**Crystals of space group Pm-3m: Young's modulus, elastic constant C12 and elastic constant C11**

For 14 crystals of space group Pm-3m, the Young's modulus, elastic constant C12 and elastic constant C11 were calculated with SevenNet-l3i5 using SevenNet 0.13.0. The results are given in the table.

\begin{tabular}{lrrr}
\hline
crystal & Young's modulus (GPa) & C12 (GPa) & C11 (GPa) \\
\hline
Te & 20.3 & 33 & 73.74 \\
La3GaO & 50.4 & 46 & 90.67 \\
Bi & 33.3 & 29 & 93.39 \\
La3ScO & 52.2 & 45 & 93.80 \\
Ca3PbO & 84.3 & 41 & 100.20 \\
Ca3SbN & 89.7 & 29 & 100.32 \\
Ca3BiN & 87.8 & 30 & 101.19 \\
Sb & 50.9 & 26 & 107.38 \\
Ca3AsN & 95.1 & 23 & 111.80 \\
Mg4N & 82.0 & 44 & 113.71 \\
MgSc3O & 99.5 & 82 & 139.26 \\
Sc3CuO & 108.9 & 56 & 154.66 \\
VNi3N & 121.0 & 206 & 304.46 \\
LaB6 & 219.0 & 81 & 368.10 \\
\hline
\end{tabular}

Crystals with a higher elastic constant C11 tend to have a higher Young's modulus, although not without exception. Compared with Ca3PbO, Sb has a higher elastic constant C11 (107.38 GPa against 100.20 GPa) and nevertheless a lower Young's modulus (50.9 GPa against 84.3 GPa).